The table lists the mean nearest-neighbour distance, density and band gap of 12 crystals with the spinel structure, calculated with PBE in VASP 6.6.1. Unlike the other columns, the mean atomic mass needs no calculation and follows from the formula.

| crystal | mean nearest-neighbour distance (Å) | mean atomic mass (u) | density (g/cm³) | band gap (eV) |
|---|---|---|---|---|
| Al2CuO4 | 1.94 | 25.93 | 4.43 | 0.00 |
| Ga2CuO4 | 2.01 | 38.14 | 5.86 | 0.00 |
| Al2CdS4 | 2.46 | 42.09 | 3.51 | 2.45 |
| CoNi2S4 | 2.18 | 43.51 | 4.89 | 0.00 |
| ZnCo2S4 | 2.28 | 44.50 | 4.63 | 0.56 |
| K2WO4 | 2.08 | 46.58 | 4.19 | 4.77 |
| Sc2CdS4 | 2.56 | 47.22 | 3.46 | 0.95 |
| In2CuO4 | 2.10 | 51.03 | 6.40 | 0.00 |
| NiRh2S4 | 2.25 | 56.11 | 5.68 | 0.00 |
| LiMn2Se4 | 2.50 | 61.81 | 4.86 | 0.00 |
| CuIr2S4 | 2.35 | 82.32 | 7.82 | 0.00 |
| ZnCr2Te4 | 2.70 | 97.11 | 6.04 | 0.00 |

At the two ends of the mean nearest-neighbour distance range are ZnCr2Te4, with 2.70 Å, and Al2CuO4, with 1.94 Å. The mean nearest-neighbour distance mostly follows the mean atomic mass. A crystal whose mean atomic mass is higher usually also has a larger mean nearest-neighbour distance. The tendency does not hold for In2CuO4 and Al2CdS4. With a mean atomic mass of 51.03 u against 42.09 u, In2CuO4 still has a mean nearest-neighbour distance of 2.10 Å, which is smaller than the 2.46 Å of Al2CdS4. Band gaps from PBE typically underestimate the measured ones.